### Electron affinity, band gap and ionisation energy of films that contain oxygen

We ran PBE calculations in CP2K 2026.2 for 11 films that contain oxygen. The table shows the resulting electron affinity, band gap and ionisation energy. Before the calculations, the structures were relaxed with PBEsol.

```
crystal         crystal structure    film  electron affinity (eV)  band gap (eV)  ionisation energy (eV)
Pt2GeCO2(010)                  Pc  10.8 Å                    5.64           0.52                     6.2
GaAgO2(11-20)                P3m1   9.4 Å                    5.61           0.33                     5.9
GeO2(001)                    Pbcn   7.2 Å                    5.58           1.99                     7.6
TiO2(100)                P4_2/mnm  11.5 Å                    5.53           2.07                     7.6
LiCo2AgO4(010)               C2/m   5.7 Å                    4.22           0.21                     4.4
HfTiO4(110)                I4_1md   4.7 Å                    3.97           3.86                     7.8
AgBiTeO(100)               P4/nmm   4.1 Å                    3.79           0.52                     4.3
LiGaO2(11-20)                R-3m   8.7 Å                    3.34           2.64                     6.0
Sc2O3(0001)                 P-3m1   5.6 Å                    3.20           3.94                     7.1
TaAlO4(001)                  C2/m  12.3 Å                    2.84           3.97                     6.8
ZrO2(110)                I4_1/amd   4.2 Å                    2.57           2.76                     5.3
```

In band gap, LiCo2AgO4(010) sits at the bottom with 0.21 eV. TaAlO4(001) sits at the top with 3.97 eV. In most cases, the crystal with the larger band gap has the smaller electron affinity.

Pt2GeCO2(010) is an exception. Its band gap is larger than that of LiCo2AgO4(010) (0.52 eV against 0.21 eV), but its electron affinity is larger (5.64 eV against 4.22 eV). A further case is TiO2(100) against AgBiTeO(100). With 2.07 eV, TiO2(100)'s band gap is larger than the 0.52 eV of AgBiTeO(100). Even so, TiO2(100)'s electron affinity of 5.53 eV is larger than the 3.79 eV of AgBiTeO(100). The mean band gap is 0.35 eV for the 3 crystals that contain silver and 2.72 eV for the rest.